Data on band gaps for crystals that contain tin

The table below holds the band gaps of 8 crystals that contain tin, obtained from LDA calculations performed in CP2K. These calculations start from structures relaxed with PBE. The mean atomic mass requires no calculation, as the formula determines it.

```
crystal,mean atomic mass (u),band gap (eV)
Mn3Sn (P6_3/mmc),71,0.0
Si5Sn3 (R3m),62,0.0
Zn4CdSnO6 (Cm),49,0.2
MgSnN2 (P-6m2),43,0.0
GeSnO4 (P-42_1m),43,0.4
Si10GeSn (Cm),39,0.3
SnSiO4 (Cmmm),35,1.6
Si4SnC5 (R3m),29,1.1
```

Crystals that contain silicon, 4 in number, average 0.8 eV in band gap, while the rest average 0.2 eV. Crystals with a higher mean atomic mass tend to have a smaller band gap. Compared with MgSnN2, Zn4CdSnO6 has a higher mean atomic mass, 49 u against 43 u, and nevertheless a larger band gap, 0.2 eV against 0.0 eV.

LDA tends to underestimate band gaps relative to experiment.